# Calculated mean nearest-neighbour distance and density of crystals of space group Cmme

Calculations with PBEsol, carried out in VASP 6.6.1, provided the mean nearest-neighbour distance and density of the 10 crystals of space group Cmme given in the table. The column for the mean atomic mass contains no calculated results, since this quantity is determined by the formula.

| crystal | mean nearest-neighbour distance (Å) | density (g/cm³) | mean atomic mass (u) |
|---|---|---|---|
| Li3TlSe2 | 2.495 | 3.4 | 63.86 |
| Sc2GeTe4 | 2.889 | 5.7 | 96.13 |
| InCuO | 1.992 | 6.3 | 64.79 |
| Cd3SbAs | 2.761 | 6.5 | 106.78 |
| InAgO | 2.151 | 7.4 | 79.56 |
| TiMo | 2.649 | 7.6 | 71.91 |
| InAuO | 2.119 | 9.2 | 109.26 |
| FeMo | 2.486 | 9.5 | 75.90 |
| InAu3BiSb | 2.796 | 12.3 | 172.75 |
| AgW | 2.706 | 15.0 | 145.86 |

Where the density is higher, the mean atomic mass is mostly higher too. Counter to this tendency, the mean atomic mass of TiMo (71.91 u) is lower than that of Sc2GeTe4 (96.13 u), even though the density of TiMo is higher (7.6 g/cm³ vs 5.7 g/cm³). Although the atoms of Sc2GeTe4 are heavier, Sc2GeTe4 is the less dense of the two, because they take up more room (27.961 Å³ per atom against 15.775 Å³ for TiMo). Another deviation is observed for FeMo and Cd3SbAs. The higher density is obtained for FeMo (9.5 g/cm³, against 6.5 g/cm³ for Cd3SbAs), but the mean atomic mass of FeMo, 75.90 u, is lower than the value of 106.78 u obtained for Cd3SbAs. Since density is the mean atomic mass divided by the volume per atom, the lower density of Cd3SbAs relative to FeMo results from the larger volume taken up by its atoms (27.428 Å³ against 13.270 Å³), despite their greater mass. The density ranges from 3.4 g/cm³ for Li3TlSe2 to 15.0 g/cm³ for AgW.